For 8 crystals of space group R3, we calculated the lattice parameter a and effective hole mass with vdW-DF-cx, using SIESTA. The results are collected in the table below. Only the mean atomic mass is not a computed quantity here, as it is determined by the formula.

```
crystal     mean atomic mass (u)  a (Å)  hole mass (mₑ)
Ag3SI                         97  6.908             0.9
Sc2GaInSe6                    75  6.776             0.8
GaAsP2Se6                     68  6.648             0.5
Sc2GaInS6                     47  6.449             3.2
Sc2Br3Cl3                     54  6.420             1.1
GaAsP2S6                      40  6.326             0.9
Sc2GaInO6                     37  5.331             2.9
Li2ZrWO6                      38  5.210             2.2
```

In general, the mean atomic mass is lower where the effective hole mass is larger, with some exceptions. Compared with GaAsP2Se6, Ag3SI has a larger effective hole mass (0.9 mₑ versus 0.5 mₑ) but a mean atomic mass that is higher (97 u versus 68 u), contrary to the general tendency. The 3 crystals that contain indium have a mean effective hole mass of 2.3 mₑ, the others one of 1.1 mₑ.